## Crystals of space group I-4m2 that contain boron: Debye temperature, Poisson's ratio and formation energy

Values: Debye temperature, Poisson's ratio and formation energy of 11 crystals of space group I-4m2 that contain boron, obtained from MACE-MPA-0 calculations run in MACE.

```
crystal    elastic Debye temperature (K)  Poisson's ratio  formation energy (eV/atom)
In2BAsP2                          223.21             0.39                       0.063
Ga2BSbAs2                         261.18             0.32                       0.020
ErCoAuB2                          366.62             0.30                      -0.271
Ga2InB2P5                         386.11             0.31                      -0.117
B8Sb4As3P                         417.91             0.32                       0.207
B8Sb4AsP3                         418.95             0.34                       0.147
ErCoCuB2                          457.42             0.26                      -0.350
ReMoB2                            557.98             0.32                      -0.336
GaB2PN2                           713.44             0.27                      -0.333
TaNbB2O8                          727.58             0.26                      -2.755
AlB2PN2                           837.06             0.26                      -0.625
```

The formation energy mostly rises with the Poisson's ratio: a higher Poisson's ratio tends to come with a higher formation energy. The trend fails for In2BAsP2 against B8Sb4As3P. With the higher Poisson's ratio (0.39 against 0.32), In2BAsP2 has the lower formation energy (0.063 eV/atom against 0.207 eV/atom). ReMoB2 and ErCoAuB2 form one more exception, as ReMoB2 has the higher Poisson's ratio of the two (0.32 and 0.30) but a lower formation energy (-0.336 eV/atom and -0.271 eV/atom).